Gap between filled and empty levels and maximum atomic spin moment across a set of point defects in crystals that contain tellurium

Listed below are gap between filled and empty levels and maximum atomic spin moment of 13 point defects in crystals that contain tellurium. Every value was calculated with HSE06 using VASP 6.6.1. The crystal structures were relaxed beforehand with another method, r2SCAN.

| crystal | crystal structure | defect | gap between filled and empty levels (eV) | max. spin moment of an atom (μB) |
|---|---|---|---|---|
| MgMnTeO6 | P312 | Mn interstitial, cell of 28 atoms | 0.000 | 3.0 |
| MnBi2Te4 | – | 12.5% Sn, sheet | 0.000 | 4.5 |
| GaFe2AgTe4 | I-42m | Li-doped, cell of 32 atoms | 0.000 | 3.5 |
| HgTe | P3_221 | V-doped, cell of 24 atoms | 1.093 | 2.6 |
| AlAgTe2 | I-42d | 12.5% Hg | 0.000 | 0.2 |
| ZnTe | zinc blende | Hf-doped, cell of 32 atoms | 0.492 | 1.1 |
| LiInTe2 | I-42d | Li vacancy, cell of 31 atoms | 0.000 | 0.1 |
| SnPb4TeSe4 | R3m | Se-on-Pb antisite (site 3 of 4), cell of 30 atoms | 0.284 | 0.6 |
| Mg2Zn4Te5Se | P3m1 | Zn-on-Te antisite (site 5 of 5), cell of 36 atoms | 0.000 | 0.2 |
| ZnCd2Hg3Te3S3 | Cm | Te-on-Hg antisite (site 1 of 2), cell of 36 atoms | 0.609 | 0.0 |
| BeTeO4 | I-4 | Au-doped, cell of 30 atoms | 1.929 | 0.6 |
| PtTe2 | – | 7.14% P, sheet | 0.494 | 0.2 |
| CdTe | zinc blende | 12.5% Si | 0.000 | 0.4 |

The maximum atomic spin moment does not follow the gap between filled and empty levels in any clear way across these crystals. Of the crystals in the table, MnBi2Te4 with 12.5% Sn has the largest maximum atomic spin moment, 4.5 μB, and the Te-on-Hg antisite in ZnCd2Hg3Te3S3 the smallest maximum atomic spin moment, 0.0 μB.